The following table collects minimum optical phonon frequency, Young's modulus and elastic constant C13 for 10 crystals that contain tantalum. These are calculated values, obtained with EAM using LAMMPS 22 Jul 2025.

```
crystal             min. optical phonon at Γ (cm⁻¹)  Young's modulus (GPa)  C13 (GPa)
Ti2TaCo8Mo (P3m1)                              54.4                 161.95        118
TiTa6 (R-3)                                    76.5                 167.55        118
Ta2Ag (I4/mcm)                                 55.0                 155.14        160
Ta5Co11 (P4mm)                                 63.3                 210.79        193
Zr2Ta3 (R-3m)                                 105.0                 144.45        109
Ta2W2Mo (I4mm)                                 94.0                 279.67        182
Ta4WMo5 (P4/mmm)                               54.6                 254.08        177
Ta4W5 (P-3m1)                                  88.6                 287.34        165
TiTaW2Mo4 (P4/mmm)                            114.6                 285.18        185
TiTaCu (P4/nmm)                                87.9                 106.51         97
```

There is a tendency in the table for the elastic constant C13 to be higher where the Young's modulus is higher. Ta4W5 and Ta5Co11 are one example that goes against this tendency. Ta4W5 has the higher Young's modulus (287.34 GPa against 210.79 GPa), but its elastic constant C13 is lower: 165 GPa against 193 GPa. The Young's modulus ranges from 106.51 GPa for TiTaCu to 287.34 GPa for Ta4W5. If we take the 4 crystals that contain tungsten, their mean Young's modulus is 276.57 GPa. For the remaining crystals it is 157.73 GPa.